**Data for crystals that contain boron: calculated bulk modulus, minimum optical phonon frequency, basal-plane lattice thermal conductivity at 300 K and density**

The following data cover 11 crystals that contain boron. For each, the table gives the bulk modulus, minimum optical phonon frequency, basal-plane lattice thermal conductivity at 300 K and density, calculated with PBEsol in Quantum ESPRESSO.

```
crystal           bulk modulus (GPa)  min. optical phonon at Γ (cm⁻¹)  basal-plane lattice thermal conductivity at 300 K (W/(m K))  density (g/cm³)
BPSe4 (I-4)                    30.28                             71.1                                                          5.1             4.45
AgBO2 (I-42d)                 209.67                            106.3                                                          7.6             6.87
GaInBP3 (P3m1)                 87.39                             55.7                                                          9.3             4.25
BPS4 (I-4)                     38.93                            132.6                                                         15.2             2.54
B4C3 (R-3m)                   298.92                             86.1                                                         57.9             3.00
AlBP2 (P-4m2)                 115.75                            179.7                                                         96.6             2.64
AlB2AsP2 (I-4m2)              123.27                            143.7                                                        136.7             3.43
B3AsN2 (I-4m2)                255.42                            257.1                                                        140.8             4.63
B2SbAs (P-4m2)                119.62                            153.0                                                        337.1             5.78
BP (wurtzite)                 169.93                            209.6                                                        465.1             3.00
BAs (wurtzite)                141.35                            130.3                                                        983.1             5.22
```

The highest minimum optical phonon frequency in the table belongs to B3AsN2 (257.1 cm⁻¹). The lowest minimum optical phonon frequency belongs to GaInBP3 (55.7 cm⁻¹). Broadly, the minimum optical phonon frequency follows the basal-plane lattice thermal conductivity at 300 K: a higher basal-plane lattice thermal conductivity at 300 K mostly goes with a higher minimum optical phonon frequency. Compare BAs with AlBP2: the basal-plane lattice thermal conductivity at 300 K of BAs is higher (983.1 W/(m K) against 96.6 W/(m K)), while its minimum optical phonon frequency is lower (130.3 cm⁻¹ against 179.7 cm⁻¹). This runs against the tendency.